UPET 0.3.1 calculations with PET-OMAD-S provided the mean nearest-neighbour distance and surface energy of the 9 films with (11-20) faces in the table.

```
crystal,crystal structure,film,mean nearest-neighbour distance (Å),surface energy (J/m²)
GaIn2SbAs2(11-20),P3m1,4.3 Å,2.55,0.39
BaAgBi(11-20),P6_3/mmc,7.4 Å,3.01,0.65
In2SbP(11-20),R-3m,8.0 Å,2.74,0.60
Li5Mg(11-20),P-6m2,9.2 Å,2.98,0.52
AlGa2P3(11-20),P3m1,5.8 Å,2.33,0.97
ZrMoN2(11-20),P-6m2,7.3 Å,2.10,2.32
BaAgAs(11-20),P6_3/mmc,4.6 Å,2.76,0.69
AlGa4P5(11-20),R3m,7.7 Å,2.33,0.90
V2Ru3Ge2(11-20),R3m,6.2 Å,2.45,2.16
```

The surface energy is highest for ZrMoN2(11-20), at 2.32 J/m², and lowest for GaIn2SbAs2(11-20), at 0.39 J/m². A higher surface energy tends to accompany a smaller mean nearest-neighbour distance, though not in every case. Contrary to this tendency, the mean nearest-neighbour distance of BaAgBi(11-20) (3.01 Å) is larger than that of GaIn2SbAs2(11-20) (2.55 Å), even though the surface energy of BaAgBi(11-20) (0.65 J/m²) is higher than that of GaIn2SbAs2(11-20) (0.39 J/m²).